Crystals that contain tellurium: calculated density, band gap and mean nearest-neighbour distance

Calculations with HSEsol in VASP supply the density, band gap and mean nearest-neighbour distance of 11 crystals that contain tellurium, and the table collects the results. While the other values are calculated, the mean atomic mass simply follows from the chemical formula of each crystal.

| crystal | structure | density (g/cm³) | band gap (eV) | mean atomic mass (u) | mean nearest-neighbour distance (Å) |
|---|---|---|---|---|---|
| MgCdTe2 | Pmc2_1 | 4.9 | 2.4 | 97.98 | 2.7817 |
| ZnBeTe2 | Pmc2_1 | 5.5 | 2.3 | 82.40 | 2.4759 |
| MgZnCd2Te4 | Pm | 5.3 | 1.9 | 103.11 | 2.7096 |
| ZnCdTe2 | Pmc2_1 | 5.8 | 1.8 | 108.25 | 2.6716 |
| Sn2PbTe3 | P-3m1 | 7.2 | 0.4 | 137.90 | 3.1545 |
| HgTe | zinc blende | 8.0 | 0.0 | 164.09 | 2.8071 |
| PdTe | NiAs type | 9.4 | 0.0 | 117.01 | 2.7657 |
| AlTe | rock salt | 5.4 | 0.0 | 77.29 | 2.8825 |
| Al2TeS | P4/mmm | 4.3 | 0.0 | 53.41 | 2.7424 |
| PdTe | rock salt | 9.4 | 0.0 | 117.01 | 2.7422 |
| PdTe | zinc blende | 7.5 | 0.0 | 117.01 | 2.5571 |

If we order the crystals by mean atomic mass, we see that those with a higher mean atomic mass mostly also have a higher density, though not in every case. MgCdTe2 and AlTe run against this tendency. MgCdTe2 has the higher mean atomic mass (97.98 u against 77.29 u), while its density of 4.9 g/cm³ is lower than the 5.4 g/cm³ of AlTe. MgCdTe2 is the less dense of the two even though its atoms are heavier. The reason is that they take up more room, with a volume per atom of 33.5 Å³ against 23.9 Å³ for AlTe. Since density is the mean atomic mass divided by the volume per atom, the extra volume more than cancels the extra mass. If we separate out the 3 crystals that contain palladium, their mean density is 8.8 g/cm³, while the others average 5.8 g/cm³.